### Energy of the first bright exciton, exciton binding energy and refractive index at 589 nm with excitons computed for crystals that contain magnesium

The data set contains 9 crystals that contain magnesium. For each, the energy of the first bright exciton, exciton binding energy and refractive index at 589 nm with excitons were calculated with G0W0+BSE, using VASP 6.6.1. The crystal structures were relaxed beforehand with r2SCAN.

| crystal | structure | first bright exciton (eV) | binding energy of the lowest direct exciton (eV) | refractive index at 589 nm, with excitons |
|---|---|---|---|---|
| MgF2 | rutile | 10.12 | 1.6 | 1.382 |
| MgO | rock salt | 7.34 | 0.6 | 1.749 |
| CaMgC2O6 | R-3 | 6.91 | 3.4 | 1.676 |
| Ca2MgO3 | P-3m1 | 6.34 | 0.9 | 1.870 |
| MgO | R-3m | 6.18 | 0.8 | 1.690 |
| MgO | P4_2/mnm | 5.32 | 0.8 | 1.674 |
| MgTa2O6 | C2/m | 5.27 | 1.5 | 1.988 |
| MgTiO3 | R3c | 5.15 | 1.1 | 2.111 |
| MgV2O6 | C2/m | 2.94 | 2.0 | 2.067 |

Values of the refractive index at 589 nm with excitons lie between 1.382, for MgF2, and 2.111, for MgTiO3. A higher energy of the first bright exciton goes, for most of the crystals, with a lower refractive index at 589 nm with excitons. MgO (rock salt) and MgO (P4_2/mnm) run against the tendency: with an energy of the first bright exciton of 7.34 eV against 5.32 eV, MgO (rock salt) has the higher energy of the first bright exciton, whereas its refractive index at 589 nm with excitons, 1.749 against 1.674, is higher.